### Calculated values of density and mean nearest-neighbour distance across crystals of three elements

What follows is a table of density and mean nearest-neighbour distance for 10 crystals of three elements, computed with MACE 0.3.16 at the MACE-MPA-0 level.

| crystal | structure | density (g/cm³) | mean nearest-neighbour distance (Å) |
|---|---|---|---|
| MgAlIr2 | Heusler | 12.642 | 2.65 |
| Hf3SiO8 | Cmmm | 8.367 | 1.93 |
| CaOsO3 | I4/mcm | 7.705 | 2.07 |
| BiVO4 | P4/nbm | 6.870 | 1.89 |
| NbAg3O4 | C2/c | 5.966 | 2.00 |
| TiMoSi4 | P2/c | 5.120 | 2.53 |
| SnPN3 | Amm2 | 4.497 | 1.74 |
| NaFeF3 | Cmcm | 3.529 | 2.16 |
| Ca3MgO4 | Pm-3m | 3.284 | 2.36 |
| LiAlSi | P4/nmm | 1.970 | 2.56 |

Of all entries, MgAlIr2 has the largest mean nearest-neighbour distance, at 2.65 Å, while SnPN3 has the smallest mean nearest-neighbour distance, at 1.74 Å. No clear trend connects the density with the mean nearest-neighbour distance here.